**Films with (010) faces, with calculated work function, surface energy and mean nearest-neighbour distance**

The table lists 9 films with (010) faces with their work function, surface energy and mean nearest-neighbour distance. All values were calculated with PBE in VASP.

\begin{tabular}{lrrrrr}
\hline
crystal & crystal structure & film & work function (eV) & surface energy (J/m²) & mean nearest-neighbour distance (Å) \\
\hline
TaWO4(010) & Cmmm & 14.2 Å & 4.9 & 1.2 & 1.99 \\
CoNi3Pd2(010) & Amm2 & 7.5 Å & 4.9 & 1.8 & 2.44 \\
FeCo(010) & Cmmm & 10.1 Å & 4.9 & 2.3 & 2.42 \\
Ni2PI(010) & Cm & 3.7 Å & 4.7 & 0.3 & 2.22 \\
TaWMo(010) & Fmm2 & 9.2 Å & 4.6 & 2.8 & 2.73 \\
MnNiP(010) & Pnma & 6.9 Å & 4.6 & 1.7 & 2.26 \\
NiGe(010) & Pnma & 6.9 Å & 4.5 & 1.4 & 2.35 \\
ZrHfSi2(010) & P2\_1/m & 3.8 Å & 3.9 & 1.9 & 2.58 \\
Hf3CN2(010) & Immm & 6.9 Å & 2.5 & 1.6 & 2.22 \\
\hline
\end{tabular}

Crystals with a larger mean nearest-neighbour distance mostly have a higher surface energy as well. This is a tendency, and exceptions occur. Against the trend, the surface energy of CoNi3Pd2(010) is lower than that of FeCo(010), at 1.8 J/m² against 2.3 J/m². This holds although the mean nearest-neighbour distance of CoNi3Pd2(010) is larger, at 2.44 Å against 2.42 Å.